**Density of states near the Fermi level, formation energy and mean nearest-neighbour distance across crystals of space group P3m1 that contain carbon**

Below you'll find 19 crystals of space group P3m1 that contain carbon with their density of states near the Fermi level, formation energy and mean nearest-neighbour distance. These are calculated values. The method was PBEsol, run in GPAW. The mean atomic mass is not a result of the calculations. It follows from the formula.

| crystal | DOS within 0.2 eV of the Fermi level (states/eV per atom) | formation energy (eV/atom) | mean nearest-neighbour distance (Å) | mean atomic mass (u) |
|---|---|---|---|---|
| Si4PbC5 | 0.0 | 0.2484 | 1.9071 | 37.96 |
| AlInCO | 0.1 | −0.5848 | 1.9929 | 42.45 |
| Nb4WCN4 | 0.2 | −0.9910 | 2.1856 | 62.35 |
| ZrSi3SnC3 | 0.3 | 0.2996 | 2.0192 | 41.28 |
| SiSnPbC | 0.3 | 0.6275 | 2.2257 | 91.50 |
| SiSn4C3 | 0.3 | 1.0349 | 2.2178 | 67.37 |
| TiSi2C3 | 0.3 | −0.1192 | 1.9132 | 23.34 |
| Mo2Si3C5 | 0.3 | 0.1998 | 1.9160 | 33.62 |
| GeSnC | 0.4 | 0.6239 | 2.1444 | 67.78 |
| TiAl2W3C2 | 0.4 | −0.2770 | 2.2677 | 84.67 |
| TaBC2 | 0.4 | 0.5947 | 1.8435 | 53.95 |
| VBC2 | 0.5 | 0.4603 | 1.7587 | 21.44 |
| W4MoAs4C | 0.5 | 0.0799 | 2.4537 | 114.30 |
| TaSi3SnC3 | 0.5 | 0.3974 | 1.9986 | 52.49 |
| VRuCN | 0.5 | −0.2793 | 2.0436 | 44.51 |
| TaSi2SnC2 | 0.5 | 0.2116 | 2.0590 | 63.31 |
| HfTaSnC | 0.6 | 0.5514 | 2.3759 | 122.54 |
| NbVCN | 0.7 | −0.7260 | 2.1285 | 42.47 |
| NbMoSiC | 0.7 | −0.2603 | 2.2905 | 57.24 |

Crystals with a higher mean atomic mass mostly have a larger mean nearest-neighbour distance as well. It is a tendency, not a strict rule. TaBC2 is one case that doesn't fit. Its mean atomic mass of 53.95 u is higher than the 41.28 u of ZrSi3SnC3. Its mean nearest-neighbour distance of 1.8435 Å is smaller than the 2.0192 Å of ZrSi3SnC3. A further case is GeSnC next to NbMoSiC. The mean atomic mass is 67.78 u for GeSnC and 57.24 u for NbMoSiC, which makes it higher for GeSnC. The mean nearest-neighbour distance of GeSnC, at 2.1444 Å, is still smaller than that of NbMoSiC, at 2.2905 Å. For mean nearest-neighbour distance, W4MoAs4C is at the top with 2.4537 Å. VBC2 is at the bottom with 1.7587 Å.